Using MACE-MPA-0 as implemented in MACE, the longitudinal speed of sound, elastic constant C12 and Poisson's ratio were computed for 7 crystals of space group Pm-3n. The table summarizes these values.

```
crystal  longitudinal speed of sound (km/s)  C12 (GPa)  Poisson's ratio
Mn3Si                                   6.4         71           0.2290
MnW3                                    3.7         48           0.2384
Nb3In                                   4.6         82           0.2972
Ta3Pd                                   4.4        142           0.3471
NiMo3                                   6.4        189           0.3476
Ta3Ir                                   5.0        247           0.3655
AgMo3                                   5.9        199           0.3903
```

As a rule, though not without exceptions, the crystals whose elastic constant C12 is higher are also those whose Poisson's ratio is higher. Not every pair follows this rule. With 71 GPa against 48 GPa, Mn3Si has a higher elastic constant C12 than MnW3, but its Poisson's ratio is lower: 0.2290 compared with 0.2384. The values of elastic constant C12 span the interval between MnW3, at 48 GPa, and Ta3Ir, at 247 GPa.